Listed here are 10 crystals that contain palladium together with their electron–phonon coupling constant, basal-plane Drude plasma energy, minimum optical phonon frequency and basal-plane product of resistivity and mean free path, which were computed with r2SCAN using the unnamed code.

\begin{tabular}{lrrrrr}
\hline
crystal & structure & electron–phonon coupling λ & basal-plane Drude plasma energy (eV) & min. optical phonon at Γ (cm⁻¹) & basal-plane product of resistivity and mean free path (×10⁻¹⁶ Ω m²) \\
\hline
CuPd2 & I4/mmm & 0.188 & 6.554 & 120.98 & 7.0 \\
CoPdO2 & R-3m & 0.061 & 4.619 & 162.20 & 15.5 \\
LiPd & WC type & 0.113 & 7.269 & 190.48 & 9.3 \\
Ti2Pd & I4/mmm & 0.296 & 4.848 & 152.39 & 10.3 \\
PdSn & NiAs type & 0.529 & 7.896 & 104.32 & 8.3 \\
PdPt3 & I4/mmm & 0.564 & 7.128 & 104.09 & 4.5 \\
InCuPd2 & I4/mmm & 0.150 & 6.154 & 118.16 & 14.2 \\
Au3Pd & I4/mmm & 0.128 & 7.114 & 86.21 & 10.4 \\
Ag3Pd & I4/mmm & 0.089 & 7.291 & 117.45 & 10.8 \\
Cu3Pd & I4/mmm & 0.106 & 7.032 & 148.19 & 9.2 \\
\hline
\end{tabular}

Of all the crystals in the table, PdPt3 shows the largest electron–phonon coupling constant (0.564) and CoPdO2 the smallest (0.061). In general, a larger basal-plane product of resistivity and mean free path goes along with a smaller electron–phonon coupling constant in this set. This is not without exceptions. InCuPd2, whose basal-plane product of resistivity and mean free path of 14.2 ×10⁻¹⁶ Ω m² is larger than that of Cu3Pd (9.2 ×10⁻¹⁶ Ω m²), has an electron–phonon coupling constant of 0.150, which is larger than the 0.106 of Cu3Pd. The series Cu3Pd 0.106, Ag3Pd 0.089, Au3Pd 0.128 shows no steady trend in the electron–phonon coupling constant down the group.